This table contains calculated values of the outward shift of the neighbours and maximum shift of a host atom for 15 point defects in crystals that contain sulfur. The calculations were made with PET-OMat-S in UPET 0.3.1.

| crystal | crystal structure | defect | mean outward shift of neighbours (Å) | max. shift of a host atom (Å) |
|---|---|---|---|---|
| Mn2SeS | R-3m | Se-on-S antisite, cell of 28 atoms | 0.1 | 0.098 |
| Mg3Zn3SeS5 | P3m1 | Se-on-S antisite (site 5 of 5), cell of 36 atoms | 0.1 | 0.107 |
| In2Cu2SeS3 | C2 | Se-on-S antisite (site 1 of 2), cell of 32 atoms | 0.1 | 0.177 |
| FeS2 | Pnnm | S vacancy, cell of 23 atoms | 0.0 | 0.184 |
| SnPbSeS | R3m | S vacancy, cell of 27 atoms | 0.0 | 0.193 |
| Pb7Te2S5 | C2/m | Pb-on-S antisite (site 3 of 3), cell of 28 atoms | 0.1 | 0.205 |
| CrCuS2 | R3m | Cr vacancy, cell of 27 atoms | 0.0 | 0.257 |
| ZnS | R3m | S vacancy (site 4 of 5), cell of 29 atoms | -0.2 | 0.443 |
| Zn2CdS3 | P3m1 | S vacancy (next to 3 Cd and 1 Zn), cell of 23 atoms | -0.2 | 0.462 |
| Zn2Cd3Se2S3 | R3m | Se vacancy (next to 3 Cd and 1 Zn), cell of 29 atoms | -0.3 | 0.557 |
| Zn2SeS | R3m | Se vacancy, cell of 27 atoms | -0.3 | 0.595 |
| Al5CuS8 | F-43m | S vacancy (next to 3 Al and 1 Cu), cell of 27 atoms | -0.1 | 0.611 |
| Zn2CdHgS4 | R3m | S-on-Hg antisite, cell of 32 atoms | 0.0 | 0.618 |
| ZrHf2S6 | – | Zr vacancy, sheet, cell of 35 atoms | -0.3 | 0.787 |
| Cd4Te2SeS | P3m1 | Se vacancy, cell of 31 atoms | -0.1 | 0.976 |

Where the outward shift of the neighbours is larger, the maximum shift of a host atom is usually smaller. This does not hold for the S-on-Hg antisite in Zn2CdHgS4 and the S vacancy in ZnS. The outward shift of the neighbours of the S-on-Hg antisite in Zn2CdHgS4 is larger, 0.0 Å against -0.2 Å, while its maximum shift of a host atom is larger, 0.618 Å against 0.443 Å. Crystals that contain cadmium, 4 in number, have a mean maximum shift of a host atom of 0.653 Å. For the others the mean is 0.332 Å.